Films with (100) faces: ionisation energy, electron affinity and band gap

This table covers 17 films with (100) faces. For each of them it gives the ionisation energy, electron affinity and band gap. The values come from PBE calculations run in SIESTA. Each crystal structure was first relaxed with PBEsol. The present values were calculated afterwards.

```
crystal,crystal structure,film,ionisation energy (eV),electron affinity (eV),band gap (eV)
Zn2SeS(100),Pmn2_1,3.9 Å,6.2,2.73,3.49
LiBeAs(100),P4/nmm,11.2 Å,4.1,2.87,1.23
GeSnO4(100),Pmn2_1,6.1 Å,7.4,6.12,1.29
BaHfTe3(100),Pnma,16.1 Å,5.0,4.31,0.72
ZrGeO4(100),Cmmm,9.8 Å,7.4,6.86,0.55
Al2Ga3As2P3(100),Imm2,5.9 Å,5.2,4.89,0.28
MgZnHgTe3(100),Imm2,11.2 Å,5.1,3.63,1.50
IrSbTe(100),Pca2_1,12.8 Å,4.7,4.49,0.20
GaInO3(100),C2/m,6.3 Å,6.7,4.71,1.97
Si3GeSn2(100),Imm2,"8.2 Å, H-capped",4.5,3.52,0.94
AlGa4N5(100),I-4,14.1 Å,5.6,5.39,0.20
Sr2ZrTiO6(100),I4/m,11.2 Å,5.8,2.78,3.02
MgZn4O5(100),I-4,10.8 Å,5.8,4.51,1.25
SrLaGaO4(100),I4mm,3.8 Å,4.4,1.35,3.03
CsCNO(100),Pnma,7.8 Å,5.5,0.67,4.86
RbLiS(100),P4/nmm,10.9 Å,3.6,1.15,2.47
Al4GaAs5(100),Imm2,8.0 Å,5.2,3.99,1.18
```

The table shows a tendency. A larger electron affinity usually comes with a smaller band gap. Compare GaInO3(100) with Si3GeSn2(100). GaInO3(100) has the larger electron affinity of the two, 4.71 eV against 3.52 eV. Its band gap is still larger, 1.97 eV against 0.94 eV. This pair is an exception. The mean electron affinity is 5.50 eV for the 3 crystals that contain germanium. For the rest it is 3.39 eV.